### Computed band gap, effective hole mass and effective electron mass across crystals of four elements

Listed below are the band gap, effective hole mass and effective electron mass of 9 crystals of four elements. The numbers come from calculations with LDA as the method and SIESTA as the code. Structural relaxation was not part of these runs. It had been done before, with r2SCAN+D3(BJ).

| crystal | structure | band gap (eV) | hole mass (mₑ) | electron mass (mₑ) |
|---|---|---|---|---|
| Ga3In3Te2Se4 | Cm | 0.4 | 0.2 | 0.08 |
| GaInSeS | R3m | 0.7 | 0.2 | 0.11 |
| Ga6Te4SeS | Cm | 0.9 | 0.4 | 0.27 |
| PtSn2Se2S4 | C2/m | 0.4 | 0.4 | 0.32 |
| CuSbP2Se6 | C2 | 0.8 | 0.6 | 0.20 |
| Zr4HfPtS12 | C2/m | 0.8 | 0.9 | 0.70 |
| ZnCdBr2Cl2 | Cm | 3.0 | 1.1 | 0.29 |
| ZnCdH4O4 | P2/m | 1.9 | 1.2 | 0.32 |
| AgBiP2Se6 | R-3 | 1.3 | 1.2 | 0.21 |

In most pairs of crystals, the one with the larger effective hole mass also has the larger band gap. Compare PtSn2Se2S4 with GaInSeS: although PtSn2Se2S4 has the larger effective hole mass, 0.4 mₑ as opposed to 0.2 mₑ, its band gap (0.4 eV) is smaller than that of GaInSeS (0.7 eV). For the 3 crystals that contain gallium, the effective hole mass averages 0.3 mₑ. The others average 0.9 mₑ.